Crystals that contain vanadium: maximum atomic spin moment and degree of spin polarisation near the Fermi level

Calculations with RPBE, run in VASP, provide the maximum atomic spin moment and degree of spin polarisation near the Fermi level of the 10 crystals that contain vanadium in the table below. Before these calculations, the crystal structures were relaxed with PBEsol. The calculations do not produce the mean atomic mass. It follows from the formula.

| crystal | structure | mean atomic mass (u) | max. spin moment of an atom (μB) | degree of spin polarisation (%) |
|---|---|---|---|---|
| KNa2VF6 | Fm-3m | 25.0 | 1.9 | 100.0 |
| VSO | Pmn2_1 | 33.0 | 0.9 | 46.6 |
| NbVO4 | Imm2 | 34.6 | 1.6 | 82.3 |
| Rb2KVF6 | Fm-3m | 37.5 | 1.9 | 100.0 |
| KVAg2F6 | Fm-3m | 42.0 | 1.5 | 91.3 |
| La2VAlO6 | P4/mmm | 45.2 | 1.6 | 82.6 |
| La2VFeS6 | Fm-3m | 57.7 | 2.2 | 14.4 |
| KVTl2F6 | Fm-3m | 61.3 | 1.9 | 100.0 |
| VTeO | Pmn2_1 | 64.8 | 1.8 | 44.4 |
| V2Ge2Te5 | P-3m1 | 98.3 | 2.1 | 95.1 |

Splitting the table, we find a mean degree of spin polarisation near the Fermi level of 97.8 % for the 4 crystals that contain potassium and of 60.9 % for all others. In this table, the maximum atomic spin moment and the degree of spin polarisation near the Fermi level show no clear relation.